### Calculated maximum atomic spin moment, density, lattice parameter a and degree of spin polarisation near the Fermi level for crystals of space group F-43m that contain iron

Below are maximum atomic spin moment, density, lattice parameter a and degree of spin polarisation near the Fermi level of 15 crystals of space group F-43m that contain iron. All values come from PBEsol calculations in VASP.

\begin{tabular}{lrrrr}
\hline
crystal & max. spin moment of an atom (μB) & density (g/cm³) & a (Å) & degree of spin polarisation (\%) \\
\hline
SrCaFeBiO6 & 2.413 & 6.2 & 8.0628 & 81.5 \\
CaTaFe4 & 1.695 & 9.0 & 6.8866 & 16.9 \\
DyLuFe4 & 5.011 & 10.7 & 7.0303 & 57.5 \\
CaZrFe4 & 1.607 & 6.9 & 6.9789 & 12.7 \\
KLaHfFeO6 & 1.637 & 7.1 & 7.7908 & 100.0 \\
FeCoNi2 & 2.628 & 9.0 & 5.5493 & 66.7 \\
MnAlFeCo & 2.352 & 7.4 & 5.6125 & 96.3 \\
SrLaTiFeO6 & 0.932 & 6.4 & 7.6388 & 100.0 \\
ZrHfFe4 & 1.700 & 10.0 & 6.8937 & 14.1 \\
SrCaTaFeO6 & 3.687 & 6.3 & 7.8654 & 5.5 \\
Fe2PtPb & 2.879 & 13.8 & 6.2702 & 30.3 \\
MnAlFePt & 2.946 & 10.9 & 5.8773 & 86.0 \\
ScHfFe4 & 1.681 & 9.2 & 6.8602 & 19.2 \\
YHfFe4 & 1.761 & 9.5 & 7.0005 & 13.9 \\
NbFeCoSi & 1.090 & 8.0 & 5.8006 & 84.2 \\
\hline
\end{tabular}

The degree of spin polarisation near the Fermi level varies without clear regard to the maximum atomic spin moment. Averaged over the 3 crystals that contain cobalt, the degree of spin polarisation near the Fermi level is 82.4 %. For the rest it is 44.8 %.